Listed are 6 crystals of space group R32 that contain molybdenum. For each, shear modulus and lattice parameter a were calculated with PET-OMAD-S, using UPET.

\begin{tabular}{lrr}
\hline
crystal & shear modulus (GPa) & a (Å) \\
\hline
Zr3Mo3Si2 & 79.68 & 7.220 \\
Al2Ru3Mo3 & 96.52 & 6.898 \\
Al2W3Mo3 & 131.44 & 6.983 \\
Mo3P2C & 134.38 & 5.379 \\
Mo3PC2 & 165.90 & 5.207 \\
Ru11Mo & 176.99 & 4.676 \\
\hline
\end{tabular}

Shear modulus and lattice parameter a tend to move in opposite directions across the table. Al2W3Mo3 departs from the tendency relative to Al2Ru3Mo3: shear modulus 131.44 GPa against 96.52 GPa, lattice parameter a 6.983 Å against 6.898 Å. Its lattice parameter a is thus larger although its shear modulus is higher. Among the crystals listed, lattice parameter a is largest for Zr3Mo3Si2 and smallest for Ru11Mo, with 7.220 Å and 4.676 Å respectively.